Computed values for crystals of space group P2: minimum optical phonon frequency, shear modulus, density and lattice parameter a

For 12 crystals of space group P2 we have calculated the minimum optical phonon frequency, shear modulus, density and lattice parameter a with SevenNet-l3i5, using SevenNet, and the results are collected in the following table.

| crystal | min. optical phonon at Γ (cm⁻¹) | shear modulus (GPa) | density (g/cm³) | a (Å) |
|---|---|---|---|---|
| SiGe2SnO8 | 153 | 112 | 5.954 | 4.42 |
| NbVWSi6 | 97 | 63 | 6.644 | 4.65 |
| NbVMoSi6 | 112 | 64 | 5.481 | 4.67 |
| ScTa2AlO8 | 101 | 77 | 6.968 | 4.69 |
| TiNbVSi6 | 108 | 63 | 4.758 | 4.71 |
| Hf2TiRuO8 | 98 | 61 | 7.608 | 4.74 |
| HfNbVSi6 | 94 | 67 | 6.194 | 4.75 |
| TiTaNbSi6 | 107 | 71 | 6.207 | 4.80 |
| Sc2TaNbO8 | 116 | 64 | 5.652 | 4.85 |
| HfSi2GeO8 | 124 | 81 | 5.703 | 5.23 |
| LaYTa2O8 | 95 | 58 | 7.413 | 5.25 |
| SnSiO4 | 39 | 17 | 3.677 | 5.84 |

A higher shear modulus mostly goes together with a higher minimum optical phonon frequency in this table, although some crystals depart from this. ScTa2AlO8 is an exception: its shear modulus is higher than that of Sc2TaNbO8 (77 GPa against 64 GPa), yet its minimum optical phonon frequency is lower, 101 cm⁻¹ against 116 cm⁻¹.